**Crystals of space group P2/m that contain phosphorus: lattice parameter b, lattice parameter a and density of states near the Fermi level**

The table lists the lattice parameter b, lattice parameter a and density of states near the Fermi level of 6 crystals of space group P2/m that contain phosphorus, calculated with r2SCAN in VASP. Unlike the other columns, the mean atomic mass was derived from the formula.

| crystal | mean atomic mass (u) | b (Å) | a (Å) | DOS within 0.2 eV of the Fermi level (states/eV per atom) |
|---|---|---|---|---|
| Lu4Sb2AsP | 131.2 | 4.110 | 7.114 | 0.12 |
| Y4Sb2AsP | 88.1 | 4.206 | 7.288 | 0.11 |
| HfPtP2Cl2 | 84.4 | 3.936 | 5.881 | 0.24 |
| ZrPtP2Cl2 | 69.9 | 3.906 | 5.983 | 0.25 |
| Ti4Sb2AsP | 67.6 | 3.685 | 6.437 | 0.65 |
| Sc4Sb2AsP | 66.2 | 3.957 | 6.850 | 0.16 |

Among the listed crystals, the lattice parameter b is largest for Y4Sb2AsP (4.206 Å) and smallest for Ti4Sb2AsP (3.685 Å). The order of the crystals by lattice parameter b is the exact reverse of their order by density of states near the Fermi level.